**Calculated mean nearest-neighbour distance, density and formation energy of crystals of four elements**

For 12 crystals of four elements, we calculated the mean nearest-neighbour distance, density and formation energy with PET-OMat-S, using UPET 0.3.1, and the results are collected in the table below. No calculation is needed for the mean atomic mass, which follows from the formula of each crystal.

<table>
<tr><th>crystal</th><th>mean nearest-neighbour distance (Å)</th><th>density (g/cm³)</th><th>mean atomic mass (u)</th><th>formation energy (eV/atom)</th></tr>
<tr><td>ScInCo6N2 (P4/mmm)</td><td>2.08</td><td>7.92</td><td>54.14</td><td>-0.1923</td></tr>
<tr><td>Mn2Fe2Ni5Pt (P4mm)</td><td>2.52</td><td>9.75</td><td>71.01</td><td>-0.0453</td></tr>
<tr><td>CrFeNiCu (P4mm)</td><td>2.44</td><td>8.41</td><td>57.52</td><td>0.1276</td></tr>
<tr><td>InNi3CuAg (P-6m2)</td><td>2.52</td><td>9.23</td><td>77.05</td><td>0.1475</td></tr>
<tr><td>Zr2VCN2 (P-3m1)</td><td>2.23</td><td>6.66</td><td>45.57</td><td>-1.2047</td></tr>
<tr><td>Zr3Hf4C3N4 (I4mm)</td><td>2.29</td><td>10.46</td><td>77.12</td><td>-1.4974</td></tr>
<tr><td>RbMg4ScAs4 (P2/m)</td><td>2.71</td><td>3.61</td><td>52.73</td><td>-0.6634</td></tr>
<tr><td>BaMgCd4Sb4 (P2/m)</td><td>2.98</td><td>5.97</td><td>109.83</td><td>-0.3013</td></tr>
<tr><td>Pd4Ge2SnPb (P2_1)</td><td>2.61</td><td>9.93</td><td>112.11</td><td>-0.4146</td></tr>
<tr><td>AlFe6BiN2 (Fm-3m)</td><td>2.11</td><td>8.46</td><td>59.90</td><td>0.0156</td></tr>
<tr><td>HfTiAl3C4 (P-6m2)</td><td>2.08</td><td>5.76</td><td>39.48</td><td>-0.4809</td></tr>
<tr><td>Pd5Pt3Si4Ge4 (Pm)</td><td>2.47</td><td>9.88</td><td>95.01</td><td>-0.5266</td></tr>
</table>

The values of the formation energy span from -1.4974 eV/atom, found for Zr3Hf4C3N4, to 0.1475 eV/atom, found for InNi3CuAg. The mean atomic mass does not follow the formation energy in any evident way across this set. For the 3 crystals that contain carbon, the mean formation energy comes to -1.0610 eV/atom, against -0.2059 eV/atom for all others.